Below are density of states near the Fermi level, maximum atomic spin moment and Fermi velocity for 15 crystals that contain copper. The values were computed with r2SCAN, using VASP. The calculations use structures relaxed earlier with PBE. Mean atomic masses are taken from the formulas, not from the calculations.

| crystal | structure | DOS within 0.2 eV of the Fermi level (states/eV per atom) | mean atomic mass (u) | max. spin moment of an atom (μB) | mean Fermi velocity (×10⁵ m/s) |
|---|---|---|---|---|---|
| CoCu3 | P4/mmm | 0.38 | 62.39 | 1.955 | 5.88 |
| CoCuRu2 | P-6m2 | 0.82 | 81.15 | 1.739 | 4.46 |
| Co2NiCu | Pmm2 | 0.88 | 60.03 | 1.957 | 3.00 |
| CoCuPt2 | P-6m2 | 0.85 | 128.16 | 2.180 | 4.44 |
| Co3Cu | P-6m2 | 0.89 | 60.09 | 1.857 | 2.92 |
| FeCu3 | P4/mmm | 0.54 | 61.62 | 2.928 | 5.28 |
| CoCuPd | P3m1 | 0.79 | 76.30 | 2.101 | 3.77 |
| CoNiCu | Imm2 | 1.01 | 60.39 | 2.003 | 2.78 |
| Ni2CuPt | P-6m2 | 0.88 | 94.00 | 0.850 | 3.38 |
| CuRh | Pmma | 0.86 | 83.23 | 0.851 | 3.55 |
| MnCuTe2 | P-3m1 | 0.33 | 93.42 | 4.115 | 6.33 |
| CoNi2Cu | P-6m2 | 0.99 | 59.97 | 1.992 | 3.47 |
| MnAlInCu | P4mm | 0.38 | 65.07 | 3.286 | 5.80 |
| Ni3Cu | Pmmm | 1.07 | 59.91 | 0.702 | 2.48 |
| CdCuO2 | R3m | 0.61 | 51.99 | 0.603 | 1.82 |

The table shows a tendency toward a higher Fermi velocity in crystals with a larger maximum atomic spin moment. Against the tendency: maximum atomic spin moment 2.003 μB for CoNiCu and 1.739 μB for CoCuRu2, Fermi velocity 2.78 ×10⁵ m/s and 4.46 ×10⁵ m/s. The Fermi velocity of CoNiCu is thus lower despite its larger maximum atomic spin moment. Maximum atomic spin moment ranges from 0.603 μB for CdCuO2 to 4.115 μB for MnCuTe2. The maximum atomic spin moment of CoCu3 (1.955 μB) is close to that of CoNi2Cu (1.992 μB). Their Fermi velocities differ clearly: 5.88 ×10⁵ m/s against 3.47 ×10⁵ m/s.